The table lists 7 crystals that contain tantalum. For each one it gives the mean nearest-neighbour distance and formation energy. All values were calculated with PBEsol in GPAW 26.7.0.

```json
[
  {"crystal": "HfTa2N3", "structure": "P-3m1", "mean nearest-neighbour distance (Å)": 2.2018, "formation energy (eV/atom)": -1.34},
  {"crystal": "Ta2NbN3", "structure": "P-6m2", "mean nearest-neighbour distance (Å)": 2.2135, "formation energy (eV/atom)": -1.16},
  {"crystal": "Ta2S5", "structure": "Pmmn", "mean nearest-neighbour distance (Å)": 2.2664, "formation energy (eV/atom)": -0.68},
  {"crystal": "TaWMo3P5", "structure": "P3m1", "mean nearest-neighbour distance (Å)": 2.4509, "formation energy (eV/atom)": -0.75},
  {"crystal": "Ta2Se3", "structure": "P2_1/m", "mean nearest-neighbour distance (Å)": 2.5650, "formation energy (eV/atom)": -0.80},
  {"crystal": "TaGe2", "structure": "Fddd", "mean nearest-neighbour distance (Å)": 2.6264, "formation energy (eV/atom)": -0.28},
  {"crystal": "Ti3Ta2Al11", "structure": "P4mm", "mean nearest-neighbour distance (Å)": 2.7511, "formation energy (eV/atom)": -0.36}
]
```

The formation energy is highest for TaGe2 (-0.28 eV/atom) and lowest for HfTa2N3 (-1.34 eV/atom). As a rule, a higher formation energy comes with a larger mean nearest-neighbour distance. There may be exceptions. The trend is not strict. For Ta2S5 the formation energy is -0.68 eV/atom, for Ta2Se3 it is -0.80 eV/atom. So Ta2S5 has the higher formation energy. But the mean nearest-neighbour distance of Ta2S5 (2.2664 Å) is smaller than that of Ta2Se3 (2.5650 Å).